Barium-doped crystals and their calculated change in volume per atom and distance to the site's neighbours

This table reports calculated change in volume per atom and distance to the site's neighbours for 7 barium-doped crystals. The calculations used SevenNet-0+D3(BJ) in SevenNet.

| crystal | crystal structure | defect | change in volume (%) | mean distance to neighbours (Å) |
|---|---|---|---|---|
| HfSiO4 | I4_1/amd | Ba-doped, cell of 48 atoms | 5.3 | 2.536 |
| SrF2 | fluorite | Ba-doped, cell of 24 atoms | 2.8 | 2.636 |
| SrC2 | I4/mmm | Ba-doped, cell of 24 atoms | 2.7 | 2.999 |
| Y2O3 | Ia-3 | Ba-doped, cell of 40 atoms | 2.5 | 2.597 |
| K3SbO4 | P2/c | Ba-doped, cell of 32 atoms | 2.2 | 2.674 |
| Rb2NaFeF6 | Fm-3m | Ba-doped, cell of 40 atoms | 0.4 | 2.904 |
| RbBr | Immm | Ba-doped, +3% biaxial strain in the (110) plane, cell of 32 atoms | -0.1 | 3.264 |

- Crystals with a larger change in volume per atom tend to have a smaller distance to the site's neighbours.
- Ba-doped SrC2 and Ba-doped K3SbO4 depart from this tendency. Ba-doped SrC2 has the larger change in volume per atom (2.7 % against 2.2 %), yet its distance to the site's neighbours (2.999 Å) is larger than that of Ba-doped K3SbO4 (2.674 Å).
- The 3 crystals that contain oxygen have a mean change in volume per atom of 3.3 %, the others one of 1.4 %.